Density, formation energy and volume per atom for crystals that contain platinum

For 8 crystals that contain platinum I ran PET-OMAD-S calculations in UPET. The table gives the resulting density, formation energy and volume per atom. The mean atomic mass is not a calculated result. It follows from the formula.

| crystal | structure | mean atomic mass (u) | density (g/cm³) | formation energy (eV/atom) | volume per atom (Å³) |
|---|---|---|---|---|---|
| Mg2Pt | I4/mcm | 81 | 7.242 | -0.6607 | 18.63 |
| Pt8SiGe3 | P4/mmm | 151 | 15.513 | -0.4855 | 16.12 |
| PtSn4 | Ccce | 134 | 9.505 | -0.3319 | 23.41 |
| Pt2Sb3 | P6_3/mmc | 151 | 11.240 | -0.3264 | 22.32 |
| PtSi | zinc blende | 112 | 9.582 | -0.3229 | 19.34 |
| Zn3Pt3Sn2 | R3m | 127 | 11.296 | -0.1988 | 18.72 |
| AuPt | CsCl type | 196 | 20.333 | 0.1426 | 16.01 |
| PtN2 | Pa-3 | 74 | 13.428 | 0.1950 | 9.20 |

AuPt has the highest density in the table, 20.333 g/cm³. Mg2Pt has the lowest, 7.242 g/cm³. A larger volume per atom tends to go with a lower density, though not in every case. One exception: Pt2Sb3 has a larger volume per atom than Mg2Pt, 22.32 Å³ against 18.63 Å³, but its density is higher, 11.240 g/cm³ against 7.242 g/cm³. Pt2Sb3 is denser than Mg2Pt even though its volume per atom is larger. Its atoms are heavier on average (151 u against 81 u). Since density is mean atomic mass over volume per atom, that accounts for the difference.